The table below gives the mean nearest-neighbour distance and lattice parameter c of 7 crystals with the rutile structure, all calculated with HSE06 in the unnamed code.

```
crystal  mean nearest-neighbour distance (Å)  c (Å)
SiO2                                    1.76   2.66
GeO2                                    1.87   2.86
TiO2                                    1.94   2.94
RuS2                                    2.29   3.64
TiS2                                    2.35   3.41
RuSe2                                   2.42   3.83
TiSe2                                   2.47   3.55
```

On the whole, the mean nearest-neighbour distance is larger where the lattice parameter c is larger. Compare RuS2 with TiS2: lattice parameter c 3.64 Å against 3.41 Å, mean nearest-neighbour distance 2.29 Å against 2.35 Å. The lattice parameter c of RuS2 is larger, and still its mean nearest-neighbour distance is smaller. The mean nearest-neighbour distance ranges from 1.76 Å for SiO2 to 2.47 Å for TiSe2. Down one group, with the rest of the formula fixed, the mean nearest-neighbour distance rises at each step: TiO2 1.94 Å, TiS2 2.35 Å, TiSe2 2.47 Å.